Using PBE in VASP 6.6.1, the minimum direct gap and refractive index were calculated for 9 crystals that contain yttrium, and these values make up the table below.

```
crystal   structure  minimum direct gap (eV)  long-wavelength refractive index
Y2O3          P-3m1                     4.41                             2.104
YAgO2          R-3m                     2.17                             2.333
Y2Mg3As4      P-43m                     1.71                             2.857
Y2GaInN4      I-4m2                     1.54                             3.054
La2YScO6         Pm                     3.60                             2.031
Y2SO2         P-3m1                     3.35                             2.260
Y2MgSe4       P-6m2                     1.64                             2.359
KYS2           R-3m                     3.04                             2.187
Y3InN4         C2/m                     1.43                             3.041
```

The refractive index ranges from 2.031 for La2YScO6, which has the lowest refractive index, up to 3.054 for Y2GaInN4, which has the highest refractive index. There is a tendency in the table for a larger minimum direct gap to go together with a lower refractive index, even if not every crystal fits it. Y2O3 does not follow this trend, however: its minimum direct gap is larger than that of La2YScO6 (4.41 eV against 3.60 eV), yet its refractive index, 2.104, is higher than the 2.031 of La2YScO6. The mean refractive index of the other crystals is 2.700, while the 4 that contain oxygen reach a mean of 2.182.